Set: 13 crystals of three elements. Quantities: Young's modulus, density of states near the Fermi level and mean nearest-neighbour distance. Source: PW91 calculations in SIESTA. The mean atomic mass is not a calculated result. It follows from the formula.

| crystal | structure | Young's modulus (GPa) | mean atomic mass (u) | DOS within 0.2 eV of the Fermi level (states/eV per atom) | mean nearest-neighbour distance (Å) |
|---|---|---|---|---|---|
| LuGaIn2 | P4/mmm | 65 | 118.58 | 0.40 | 3.1517 |
| AlInBi2 | Amm2 | 55 | 139.94 | 0.38 | 3.0891 |
| LuIn2Ge | P4/mmm | 61 | 119.31 | 0.40 | 3.0655 |
| Ca3GeAs | Pm-3m | 49 | 53.56 | 0.93 | 2.9701 |
| Mg2CdSb2 | P-3m1 | 16 | 80.91 | 0.19 | 2.9381 |
| CuAg5Sn2 | Pmm2 | 66 | 105.04 | 0.29 | 2.9221 |
| Ca3GeP | Pm-3m | 55 | 44.77 | 0.92 | 2.9118 |
| Ca3GeN | Pm-3m | 96 | 41.37 | 0.75 | 2.6082 |
| Sc2PCl3 | P4/mmm | 89 | 37.87 | 0.36 | 2.5409 |
| MgHg2N2 | P-3m1 | 100 | 90.70 | 0.35 | 2.3264 |
| Ge2PbC | P-6m2 | 92 | 91.12 | 0.13 | 2.2253 |
| InH2F | P4/mmm | 68 | 33.96 | 0.07 | 1.9729 |
| GaH2F | P4/mmm | 97 | 22.68 | 0.07 | 1.7986 |

In most cases, where the mean nearest-neighbour distance is larger, the Young's modulus is lower. Not all pairs follow the trend. LuGaIn2 has a larger mean nearest-neighbour distance than Mg2CdSb2 (3.1517 Å vs. 2.9381 Å). Its Young's modulus is higher, though: 65 GPa vs. 16 GPa.

Top of the range in Young's modulus: MgHg2N2, 100 GPa. Bottom: Mg2CdSb2, 16 GPa. Mg2CdSb2 and CuAg5Sn2 have nearly the same mean nearest-neighbour distance, 2.9381 Å and 2.9221 Å. Their Young's modulus differs clearly: 16 GPa against 66 GPa.